## Films with (110) faces: electron affinity and minimum direct gap

The table holds calculated electron affinity and minimum direct gap. It covers 19 films with (110) faces. The method is HSE06@PBE, and the program is GPAW. The crystal structures were relaxed with PBE before these calculations.

| crystal | crystal structure | film | electron affinity (eV) | minimum direct gap (eV) |
|---|---|---|---|---|
| LaOF(110) | half-Heusler | 6.1 Å | 0.83 | 4.910 |
| LiBO2(110) | I-42d | 6.0 Å | 0.86 | 7.267 |
| RbNaHI(110) | P4mm | 12.3 Å | 1.33 | 4.217 |
| CsI(110) | rock salt | 16.7 Å | 1.49 | 4.330 |
| Li5I3Cl2(110) | – | 11 Å, Cl at the surface | 1.60 | 3.772 |
| MgHfN2(110) | I-42d | 6.9 Å | 2.37 | 2.250 |
| AlN(110) | zinc blende | 9.3 Å | 2.78 | 4.113 |
| MgZnTe2(110) | Pmc2_1 | 7.8 Å | 3.19 | 2.857 |
| SiO2(110) | rutile | 15.0 Å | 3.47 | 5.815 |
| CdSe(110) | zinc blende | 4.4 Å | 3.68 | 2.655 |
| ZnSe(110) | zinc blende | 12.2 Å | 3.83 | 2.553 |
| Zn2TeSe(110) | – | 9 Å, Se at the surface | 3.87 | 2.072 |
| AlAs(110) | zinc blende | 8.1 Å | 3.94 | 2.338 |
| In3SbAs2(110) | – | 13 Å, Sb at the surface | 4.14 | 0.690 |
| GeSe2(110) | I-42d | 10.7 Å | 4.45 | 2.340 |
| AlP(110) | zinc blende | 9.7 Å | 4.45 | 2.052 |
| In2Si2O7(110) | C2/m | 10.5 Å | 4.80 | 4.033 |
| AgIO4(110) | I-42m | 7.4 Å | 5.72 | 2.563 |
| SnO2(110) | rutile | 10.2 Å | 6.53 | 2.118 |

The minimum direct gap ranges from 0.690 eV for In3SbAs2(110) to 7.267 eV for LiBO2(110). Where the minimum direct gap is larger, the electron affinity is usually smaller. Compare In2Si2O7(110) with MgHfN2(110). The minimum direct gap of In2Si2O7(110), 4.033 eV, is larger than the 2.250 eV of MgHfN2(110). The electron affinity of In2Si2O7(110), 4.80 eV, is larger than the 2.37 eV of MgHfN2(110). This goes against the tendency. The 6 crystals that contain oxygen have a mean minimum direct gap of 4.451 eV. The others have a mean of 2.788 eV.